**Calculated density and volume per atom of crystals of space group Fm-3m**

The density and volume per atom of 13 crystals of space group Fm-3m have been calculated with MACE-MPA-0, using MACE. The results are collected in the following table. Unlike the other columns, the mean atomic mass follows directly from the formula.

| crystal | density (g/cm³) | volume per atom (Å³) | mean atomic mass (u) |
|---|---|---|---|
| CoW3 | 17.09 | 14.8 | 153 |
| FeRu7 | 11.53 | 13.7 | 95 |
| NiWPb2O6 | 9.57 | 13.1 | 75 |
| LiPb2IO6 | 8.05 | 13.3 | 64 |
| NaPb2IO6 | 7.73 | 14.2 | 66 |
| Ba2HfNbO6 | 7.27 | 14.7 | 64 |
| KPb2IO6 | 7.01 | 16.0 | 68 |
| Ca2MgWO6 | 5.18 | 12.3 | 38 |
| Ba2TaBiS6 | 5.16 | 27.6 | 86 |
| ZrCoF6 | 3.21 | 17.1 | 33 |
| Mg2FeH6 | 2.83 | 7.2 | 12 |
| Na3P | 1.93 | 21.5 | 25 |
| NaLi3 | 0.76 | 24.1 | 11 |

Crystals with a higher mean atomic mass tend to have a higher density as well. An exception is found in Ba2TaBiS6 and LiPb2IO6: the mean atomic mass of Ba2TaBiS6 is higher (86 u against 64 u), yet its density is lower (5.16 g/cm³ against 8.05 g/cm³). Although the atoms of Ba2TaBiS6 are heavier on average, its density is lower than that of LiPb2IO6. The reason is that more room is taken up per atom in Ba2TaBiS6, 27.6 Å³ compared with 13.3 Å³, and density is given by the mean atomic mass over the volume per atom. The density is seen to fall at every step of the series LiPb2IO6 8.05 g/cm³, NaPb2IO6 7.73 g/cm³, KPb2IO6 7.01 g/cm³, in which a single element is replaced by the next one down its group.